I calculated the energy above the bulk and layer spacing of 15 sheets that contain antimony with PET-OMAD-S+D3(BJ) in UPET 0.3.1 and list the results in the table below.

```
crystal          form  energy above the bulk (J/m²)  layer spacing (Å)
Sb2Te3       2 layers                           0.8              9.770
Sb2Te2S      2 layers                           0.8              9.479
BiSb5Te9     2 layers                           0.8              9.793
Bi2Sb4Te9    2 layers                           0.8              9.815
SbAsTe2Se    2 layers                           0.8              9.435
BiSbTe3      3 layers                           0.8              9.827
BiSb3Te3Se3  2 layers                           0.7              9.515
BiSb3Te2Se4  2 layers                           0.7              9.363
BiSb5Te6Se3  2 layers                           0.7              9.624
Sb2TeSeS     3 layers                           0.7              9.267
Bi3SbTe3Se3  2 layers                           0.7              9.725
BiSbSe3      2 layers                           0.7              9.277
Sb4SeS5      3 layers                           0.6              8.937
BiSbS3       3 layers                           0.6              8.899
YBi2SbS6     2 layers                           0.5              8.874
```

A larger layer spacing mostly goes along with a higher energy above the bulk in this set. Compare Bi3SbTe3Se3 and SbAsTe2Se. The layer spacing of Bi3SbTe3Se3 is larger (9.725 Å against 9.435 Å), but its energy above the bulk is lower (0.7 J/m² against 0.8 J/m²), contrary to the tendency. The tendency fails as well for BiSb5Te6Se3 against Sb2Te2S: the layer spacing is larger for BiSb5Te6Se3 (9.624 Å vs. 9.479 Å), but the energy above the bulk of BiSb5Te6Se3 is lower (0.7 J/m² vs. 0.8 J/m²). Among the crystals, 11 contain tellurium. Their mean layer spacing is 9.601 Å, compared with 8.997 Å for the others.